# Table of mean nearest-neighbour distance and surface energy for films that contain lithium

UPET 0.3.1 calculations with PET-MAD-S 1.6 gave the mean nearest-neighbour distance and surface energy of the 14 films that contain lithium tabulated below.

| crystal | crystal structure | film | mean nearest-neighbour distance (Å) | surface energy (J/m²) |
|---|---|---|---|---|
| LiAl3(100) | I4/mmm | 6.1 Å | 2.759 | 0.95 |
| LiAl(110) | Fd-3m | 4.5 Å | 2.666 | 0.71 |
| LiAg3Br4(010) | C2/m | 4.1 Å | 2.478 | 0.25 |
| Li2CdGe(110) | Heusler | 9.0 Å | 2.765 | 0.52 |
| LiAgF4(001) | P2_1/c | 12.1 Å | 1.895 | 0.24 |
| Li4CdP2(11-20) | R-3m | 10.9 Å | 2.443 | 0.58 |
| CsLiBr2(100) | P4/nmm | 15.7 Å | 2.800 | 0.19 |
| LiMgSn(110) | half-Heusler | 6.7 Å | 2.745 | 0.56 |
| RbNaLi2O2(100) | Pmn2_1 | 6.9 Å | 2.006 | 0.58 |
| Li2SnN2(11-20) | P-3m1 | 8.1 Å | 2.055 | 1.57 |
| LiCdAs(110) | half-Heusler | 8.9 Å | 2.655 | 0.59 |
| CaLiGaAs2(11-20) | P3m1 | 8.3 Å | 2.530 | 0.65 |
| Rb2LiRhCl6(10-10) | P-3m1 | 17.9 Å | 2.578 | 0.15 |
| LiGaAu(110) | half-Heusler | 19.1 Å | 2.581 | 0.63 |

The surface energy shows no clear dependence on the mean nearest-neighbour distance in these data. CsLiBr2(100) has the largest mean nearest-neighbour distance in the table (2.800 Å), LiAgF4(001) the smallest mean nearest-neighbour distance (1.895 Å).